### Values of mean nearest-neighbour distance and density in crystals that contain zirconium

The table below lists the mean nearest-neighbour distance and density of 11 crystals that contain zirconium, all calculated with PET-MAD-S 1.6 in UPET.

| crystal | structure | mean nearest-neighbour distance (Å) | density (g/cm³) |
|---|---|---|---|
| ZrNbN2 | Fd-3m | 2.2528 | 7.67 |
| Zr2HfTiO8 | Cmmm | 2.0214 | 6.11 |
| Zr3ZnCu2 | Fd-3m | 2.7062 | 7.43 |
| Ba2ZrPbO6 | Fm-3m | 2.2761 | 7.25 |
| ZrNbN2 | I4_1/amd | 2.2507 | 7.66 |
| ZrHf2Nb2N5 | Imm2 | 2.2152 | 10.21 |
| Zr2HfNbO8 | Pmm2 | 2.0619 | 7.32 |
| ZrHfO4 | P4/mmm | 2.1919 | 8.52 |
| ZrHfTiPb3O9 | P3m1 | 2.0736 | 8.69 |
| ZrHfGe2 | Pmmm | 2.7516 | 9.21 |
| ZrHfTi2S8 | P422 | 2.3832 | 4.38 |

The mean nearest-neighbour distance does not follow the density in any obvious way in this set. The density is almost identical for Zr3ZnCu2 and Zr2HfNbO8, at 7.43 g/cm³ and 7.32 g/cm³. Their mean nearest-neighbour distance is not: 2.7062 Å for Zr3ZnCu2 and 2.0619 Å for Zr2HfNbO8. Whether all of these crystals can be made is not something these calculations show. Some of them exist only on paper.